Calculated density and volume per atom for a set of crystals that contain barium

The table lists density and volume per atom for 10 crystals that contain barium, calculated at the PBE level with VASP. The mean atomic mass is not a calculated result but follows from the formula.

```
crystal                 density (g/cm³)  volume per atom (Å³)  mean atomic mass (u)
BaZrSi3O9 (P-6c2)                   3.7                  14.7                 32.63
Ba7SrZn4S12 (Pm)                    4.3                  27.0                 70.63
Ba2Au3Bi3O8 (R32)                   9.7                  17.4                101.28
Ba2ZrHfSe6 (P-3m1)                  5.8                  29.1                101.82
BaSrLiReO6 (F-43m)                  6.5                  13.2                 51.41
Ba4TiNbSn2O12 (I4/mmm)              6.5                  14.4                 55.98
Ba4CdO5 (I4/mmm)                    5.9                  20.8                 74.17
BaHfS3 (P6_3/mmc)                   5.3                  25.7                 82.40
BaSrTi2O6 (R-3m)                    5.5                  12.7                 41.67
BaAg2S2 (P-3m1)                     5.6                  24.6                 83.44
```

Mean atomic mass and volume per atom tend to increase together across the table. Ba2Au3Bi3O8 and Ba7SrZn4S12 run against this trend. The mean atomic mass of Ba2Au3Bi3O8 is higher (101.28 u against 70.63 u), but its volume per atom is smaller (17.4 Å³ against 27.0 Å³). The volume per atom is largest for Ba2ZrHfSe6, at 29.1 Å³, and smallest for BaSrTi2O6, at 12.7 Å³.

PBE usually gives volumes slightly larger than measured, and so densities slightly too low.